We calculated the effective electron mass and minimum direct gap of 14 crystals of space group C2/c. The method was PBEsol. The program was VASP 6.6.1. The results are collected in the table below.

```json
[
  {"crystal": "CaSn2O5", "electron mass (mₑ)": 0.29, "minimum direct gap (eV)": 1.6},
  {"crystal": "Sc3InN4", "electron mass (mₑ)": 0.40, "minimum direct gap (eV)": 1.1},
  {"crystal": "Ge2SnO6", "electron mass (mₑ)": 0.33, "minimum direct gap (eV)": 2.3},
  {"crystal": "Ag2GeO2", "electron mass (mₑ)": 0.89, "minimum direct gap (eV)": 1.4},
  {"crystal": "YIn2N3", "electron mass (mₑ)": 0.14, "minimum direct gap (eV)": 1.1},
  {"crystal": "K2Bi4S7", "electron mass (mₑ)": 1.04, "minimum direct gap (eV)": 1.3},
  {"crystal": "LiMgBO3", "electron mass (mₑ)": 0.53, "minimum direct gap (eV)": 4.6},
  {"crystal": "CaSi2O5", "electron mass (mₑ)": 0.44, "minimum direct gap (eV)": 5.1},
  {"crystal": "VPO5", "electron mass (mₑ)": 0.92, "minimum direct gap (eV)": 1.3},
  {"crystal": "AlIn2N3", "electron mass (mₑ)": 0.14, "minimum direct gap (eV)": 1.2},
  {"crystal": "KAlSe2", "electron mass (mₑ)": 0.25, "minimum direct gap (eV)": 2.7},
  {"crystal": "PdSeO4", "electron mass (mₑ)": 1.68, "minimum direct gap (eV)": 1.4},
  {"crystal": "NaMgBO3", "electron mass (mₑ)": 0.46, "minimum direct gap (eV)": 3.7},
  {"crystal": "CdSi2SnO6", "electron mass (mₑ)": 1.98, "minimum direct gap (eV)": 3.1}
]
```

Now split the table into two groups. 3 crystals contain indium. Their mean effective electron mass is 0.23 mₑ. The remaining crystals have a mean effective electron mass of 0.80 mₑ. We looked for a connection between the minimum direct gap and the effective electron mass. In this table, none is clearly visible.